Crystals of the CsCl type compared by Drude plasma energy, product of resistivity and mean free path and lattice parameter a

The following table collects calculated Drude plasma energy, product of resistivity and mean free path and lattice parameter a for 9 crystals of the CsCl type. We obtain them with rev-vdW-DF2 in VASP. The formula alone fixes the mean atomic mass, so this column does not depend on the calculations.

```
crystal  Drude plasma energy (eV)  resistivity × mean free path (×10⁻¹⁶ Ω m²)  a (Å)  mean atomic mass (u)
AlCo                         4.03                                        16.9   2.84                  43.0
AlNi                         7.25                                         7.3   2.88                  42.8
AlRh                         4.89                                        17.0   2.99                  64.9
AlRu                         7.79                                         5.6   2.99                  64.0
AlIr                         4.40                                        22.8   3.01                 109.6
MgRh                         6.94                                         7.8   3.10                  63.6
ZnAu                         9.42                                         8.3   3.16                 131.2
InRh                         4.89                                        12.0   3.22                 108.9
YRh                          4.25                                        14.8   3.40                  95.9
```

In most cases, a crystal with a higher mean atomic mass also shows a larger lattice parameter a. Compare AlRh with MgRh: the mean atomic mass is 64.9 u for AlRh and 63.6 u for MgRh, while the lattice parameter a is 2.99 Å and 3.10 Å. So the crystal with the higher mean atomic mass here has the smaller lattice parameter a. The lattice parameter a grows steadily as we replace one element by the next one down its group: AlCo 2.84 Å, AlRh 2.99 Å, AlIr 3.01 Å.